The formation energy and density of crystals that contain silver

For 11 crystals that contain silver, we calculated the formation energy and density with SCAN, using VASP 6.6.1. The results are collected in the table below. We include the mean atomic mass for reference. It is obtained from the formula, not computed.

```
crystal            formation energy (eV/atom)  mean atomic mass (u)  density (g/cm³)
La3AgGeS7 (P6_3)                       −1.781                 68.47              4.9
SrAgO2 (P4/mmm)                        −1.735                 56.87              6.4
Ag6SbAsO8 (P23)                        −0.705                 60.74              6.8
InAgSn2 (P-6m2)                         0.074                115.03              7.4
SrGa2Ag3 (P6/mmm)                      −0.270                 91.78              7.4
In2Cu3Ag (P3m1)                         0.198                 88.02              9.0
InCuAg2 (P3m1)                          0.116                 98.53              9.6
InAgPb2 (P-6m2)                         0.073                159.27              9.6
AgMo7 (Im-3m)                           0.284                 97.44             10.3
Ag2AuSn (Heusler)                       0.056                132.85             11.7
AgW (Cmmm)                              0.724                145.86             15.1
```

At the top end of the formation energy values sits AgW with 0.724 eV/atom. At the bottom end is La3AgGeS7 with −1.781 eV/atom. Crystals with a higher formation energy mostly show a higher density too, although not every pair need follow this. One exception is given by In2Cu3Ag and Ag2AuSn: the formation energy is higher for In2Cu3Ag (0.198 eV/atom) than for Ag2AuSn (0.056 eV/atom), while the density is lower for In2Cu3Ag (9.0 g/cm³) than for Ag2AuSn (11.7 g/cm³).